### Calculated work function and mean nearest-neighbour distance for sheets that contain sulfur

The table below lists work function and mean nearest-neighbour distance for 11 sheets that contain sulfur, calculated with PBE+D3(BJ) in the unnamed plane-wave code.

| crystal | form | work function (eV) | mean nearest-neighbour distance (Å) |
|---|---|---|---|
| Hf2Te2SeS | 4 layers | 4.848 | 2.6708 |
| GaTlTeS | 2 layers | 4.580 | 2.6046 |
| Hf3SnSe2S6 | single layer | 6.206 | 2.5751 |
| TiSnSe3S | single layer | 5.745 | 2.5401 |
| ZrHf2Nb2S10 | 2 layers | 5.704 | 2.5020 |
| TaSeS | single layer | 4.848 | 2.5010 |
| TaWS4 | 4 layers | 5.855 | 2.4236 |
| VSnS4 | single layer | 5.955 | 2.4146 |
| ReMo4S10 | 2 layers | 4.228 | 2.3954 |
| ReMoS4 | 5 layers | 4.435 | 2.3857 |
| NiPS3 | 2 layers | 5.226 | 2.1262 |

Of all entries, Hf3SnSe2S6 shows the largest work function and ReMo4S10 the smallest: 6.206 eV against 4.228 eV. Across these crystals, mean nearest-neighbour distance and work function vary without a clear connection.